For 10 crystals with the spinel structure, the table gives the maximum atomic spin moments that LDA calculations in VASP 6.6.1 yield. We use crystal structures that PBEsol relaxed beforehand. The formula alone fixes the mean atomic mass, so this column does not depend on the calculations.

| crystal | max. spin moment of an atom (μB) | mean atomic mass (u) |
|---|---|---|
| Fe2SiO4 | 3.5 | 29.11 |
| Cr2CdTe4 | 2.9 | 103.83 |
| Cr2FeS4 | 2.6 | 41.15 |
| Co2SiO4 | 2.5 | 29.99 |
| Cr2NiO4 | 2.5 | 32.38 |
| Ti2FeS4 | 2.4 | 39.97 |
| CoRh2O4 | 2.3 | 46.96 |
| Al2CuO4 | 0.6 | 25.93 |
| Ga2CuO4 | 0.6 | 38.14 |
| In2CuO4 | 0.6 | 51.03 |

In this table, the mean atomic mass and the maximum atomic spin moment show no clear relation. If we average over the 3 crystals that contain copper, we obtain a maximum atomic spin moment of 0.6 μB. The remaining crystals give 2.7 μB.